### Ionisation energy, minimum direct gap and electron affinity of films with (010) faces

This table holds calculated ionisation energy, minimum direct gap and electron affinity for 13 films with (010) faces. The method was PBE+D3(BJ), run in GPAW. The calculations used structures already relaxed with a different method, PBEsol.

```
crystal           crystal structure    film  ionisation energy (eV)  minimum direct gap (eV)  electron affinity (eV)
SiGeO4(010)                    Cmmm  12.3 Å                   7.757                      2.4                   5.389
Si2GeN4(010)                 P2_1/m   5.9 Å                   6.168                      1.7                   4.476
ZnSiN2(010)                  Pna2_1   9.4 Å                   6.057                      2.7                   3.518
Al3GaP4(010)                     Cm   7.7 Å                   5.702                      1.9                   3.776
MgGeAs2(010)                 Pna2_1   4.2 Å                   5.353                      1.3                   4.035
AlGaInP3(010)                  Imm2   5.9 Å                   5.322                      0.8                   4.923
Ga2AsP(010)                      Cm  11.7 Å                   5.192                      1.6                   3.897
AlIn2P3(010)                   Imm2   6.1 Å                   5.162                      0.9                   4.508
Ga3InAs2P2(010)                  Cm  10.0 Å                   5.089                      1.2                   4.193
Cu2BrCl(010)                 Pmc2_1  19.8 Å                   5.007                      0.9                   4.137
AlIn4Sb3As2(010)                 Cm   6.7 Å                   4.649                      0.6                   4.390
BiSb3Te5Se(010)                  Cm   8.5 Å                   4.544                      0.9                   3.768
Sb4Te5Se(010)                    Cm   4.2 Å                   4.535                      1.3                   3.274
```

ZnSiN2(010) has the largest minimum direct gap in the table, at 2.7 eV. AlIn4Sb3As2(010) has the smallest minimum direct gap, at 0.6 eV. On the whole, a crystal with a larger minimum direct gap also has a higher ionisation energy. This is a tendency, not a law. Sb4Te5Se(010) and AlGaInP3(010) break the pattern. With 1.3 eV against 0.8 eV, Sb4Te5Se(010) has the larger minimum direct gap. Its ionisation energy of 4.535 eV is lower than the 5.322 eV of AlGaInP3(010). Take the averages. The 3 crystals that contain silicon come to 2.3 eV in minimum direct gap, and the rest to 1.1 eV.